Here 14 crystals that contain zirconium appear with their elastic constant C11 and Debye temperature, each computed with PBE using SIESTA 5.4.2.

| crystal | structure | C11 (GPa) | elastic Debye temperature (K) |
|---|---|---|---|
| ZrH2 | I4/mmm | 227 | 376.0 |
| ZrCdO3 | R32 | 216 | 356.5 |
| ZrN | NiAs type | 465 | 643.8 |
| ZrO2 | fluorite | 526 | 631.8 |
| SrZrO3 | cubic perovskite | 307 | 564.1 |
| ZrAs | rock salt | 301 | 369.9 |
| ZrRu | CsCl type | 342 | 390.6 |
| PbZrO3 | cubic perovskite | 288 | 423.0 |
| ZrSO | P2_13 | 198 | 432.6 |
| Li2ZrN2 | P-3m1 | 347 | 778.0 |
| ZrP | rock salt | 346 | 479.6 |
| ZrC | rock salt | 461 | 694.8 |
| ZrO2 | P4_2/nmc | 339 | 418.2 |
| ZrCu2Hg | Heusler | 179 | 312.7 |

- A higher Debye temperature tends to go with a higher elastic constant C11.
- ZrSO and ZrAs go against this tendency: ZrSO has the higher Debye temperature (432.6 K against 369.9 K), yet its elastic constant C11 is lower (198 GPa against 301 GPa).
- ZrO2 (fluorite) has the highest elastic constant C11 in the table, 526 GPa, and ZrCu2Hg the lowest, 179 GPa.